Crystals of three elements: minimum optical phonon frequency, shear modulus and elastic constant C12

The table below lists minimum optical phonon frequency, shear modulus and elastic constant C12 for 12 crystals of three elements. All values are calculated, using MACE-MPA-0+D3(BJ) in MACE 0.3.16.

| crystal | min. optical phonon at Γ (cm⁻¹) | shear modulus (GPa) | C12 (GPa) |
|---|---|---|---|
| LuGa3O6 (R3) | 132.5 | 71.3 | 164.6 |
| ZrZnO3 (R3c) | 76.7 | 63.5 | 139.4 |
| MgZn4O5 (R3m) | 57.4 | 41.5 | 107.1 |
| YAlN2 (P3m1) | 147.4 | 38.1 | 102.6 |
| Al3GaSe6 (R3) | 71.6 | 30.2 | 62.3 |
| MoTeSe (P-6m2) | 20.5 | 26.4 | 33.8 |
| Sn5Se2S8 (P3m1) | 15.6 | 23.1 | 43.5 |
| GaIn3S4 (P3m1) | 25.8 | 21.6 | 27.6 |
| CsZnCl3 (cubic perovskite) | 38.4 | 20.2 | 29.3 |
| MgSn3O4 (P4mm) | 33.0 | 18.2 | 85.1 |
| Bi2TeSe (P3m1) | 20.6 | 18.0 | 28.3 |
| Na4BrCl3 (I4/mmm) | 71.4 | 15.5 | 8.5 |

There is a rough trend. A higher elastic constant C12 mostly comes with a higher shear modulus. The trend breaks for MgSn3O4 and MoTeSe. Their elastic constants C12 are 85.1 GPa and 33.8 GPa, their shear moduli 18.2 GPa and 26.4 GPa. So MgSn3O4 has the higher elastic constant C12 but a lower shear modulus. I split the table. The 4 crystals that contain oxygen average 48.6 GPa in shear modulus. The remaining ones average 24.1 GPa. Na4BrCl3 has the lowest shear modulus here, 15.5 GPa. At the other end is LuGa3O6, with 71.3 GPa.